### Films with (11-20) faces: electron affinity, mean nearest-neighbour distance and minimum direct gap

For 10 films with (11-20) faces we computed the electron affinity, mean nearest-neighbour distance and minimum direct gap at the optB88-vdW level in CP2K. The results are given in the following table.

<table>
<tr><th>crystal</th><th>crystal structure</th><th>film</th><th>electron affinity (eV)</th><th>mean nearest-neighbour distance (Å)</th><th>minimum direct gap (eV)</th></tr>
<tr><td>ZnSiN2(11-20)</td><td>P3m1</td><td>9.1 Å</td><td>4.32</td><td>1.772</td><td>1.013</td></tr>
<tr><td>ZnCdTeSe(11-20)</td><td>R3m</td><td>6.4 Å</td><td>4.08</td><td>2.561</td><td>1.456</td></tr>
<tr><td>Si2GeC(11-20)</td><td>P6_3mc</td><td>6.9 Å</td><td>3.99</td><td>2.004</td><td>0.498</td></tr>
<tr><td>InAlSb2(11-20)</td><td>P3m1</td><td>8.9 Å</td><td>3.94</td><td>2.736</td><td>1.176</td></tr>
<tr><td>CdTe(11-20)</td><td>wurtzite</td><td>6.9 Å</td><td>3.86</td><td>2.840</td><td>1.757</td></tr>
<tr><td>SnPbSe2(11-20)</td><td>R-3m</td><td>8.7 Å</td><td>3.80</td><td>2.853</td><td>1.034</td></tr>
<tr><td>AlGaAsN(11-20)</td><td>P3m1</td><td>3.6 Å</td><td>3.51</td><td>1.968</td><td>2.133</td></tr>
<tr><td>Hf2CN4(11-20)</td><td>P-3m1</td><td>7.0 Å</td><td>3.20</td><td>1.693</td><td>2.051</td></tr>
<tr><td>RbLaS2(11-20)</td><td>R-3m</td><td>8.5 Å</td><td>2.04</td><td>2.914</td><td>2.370</td></tr>
<tr><td>Li2ClF(11-20)</td><td>P3m1</td><td>7.1 Å</td><td>1.93</td><td>1.959</td><td>5.478</td></tr>
</table>

As a rule of thumb for this table, the larger the electron affinity, the smaller the minimum direct gap, although the trend is not strict. For ZnCdTeSe(11-20) against SnPbSe2(11-20) it works the other way: the larger electron affinity belongs to ZnCdTeSe(11-20) (4.08 eV against 3.80 eV), but the minimum direct gap of ZnCdTeSe(11-20) is larger (1.456 eV against 1.034 eV). Of all the crystals listed, Li2ClF(11-20) has the largest minimum direct gap at 5.478 eV, while Si2GeC(11-20) has the smallest at 0.498 eV.